Table of change in volume per atom and maximum atomic spin moment for point defects in crystals that contain gallium

The table lists the change in volume per atom and maximum atomic spin moment of 8 point defects in crystals that contain gallium. All values come from calculations with PBE in the unnamed plane-wave code.

\begin{tabular}{lrrrr}
\hline
crystal & crystal structure & defect & change in volume (\%) & max. spin moment of an atom (μB) \\
\hline
Al2Ga3InN6 & Cm & 16.7\% Mn & 0.610 & 3.09 \\
Ga2O3 & C2/m & N-doped, cell of 30 atoms & 0.620 & 0.59 \\
Sc3AlGa2N6 & Cm & C-doped, cell of 36 atoms & -1.003 & 0.30 \\
AlGaIn2N4 & Pm & C-doped, cell of 32 atoms & 0.622 & 0.21 \\
GaInCu2O4 & P-3m1 & Pt-doped, cell of 32 atoms & 0.283 & 0.20 \\
Ga2TeS2 & I4\_1md & Pb-doped, cell of 30 atoms & 3.716 & 0.18 \\
AlGa2N3 & P6\_3mc & Pb-doped, cell of 36 atoms & 3.300 & 0.17 \\
AlGaO3 & R3c & Pb-doped, cell of 40 atoms & 5.263 & 0.12 \\
\hline
\end{tabular}

The table shows a tendency for the change in volume per atom to be smaller when the maximum atomic spin moment is larger. One exception involves Al2Ga3InN6 with 16.7% Mn and C-doped Sc3AlGa2N6. The maximum atomic spin moment of Al2Ga3InN6 with 16.7% Mn (3.09 μB) exceeds that of C-doped Sc3AlGa2N6 (0.30 μB), while its change in volume per atom (0.610 %) is larger than that of C-doped Sc3AlGa2N6 (-1.003 %).

Among the crystals that contain indium, 3 in number, the change in volume per atom averages 0.505 %. Among the rest it averages 2.379 %. Of all entries, Pb-doped AlGaO3 has the largest change in volume per atom (5.263 %) and C-doped Sc3AlGa2N6 the smallest change in volume per atom (-1.003 %).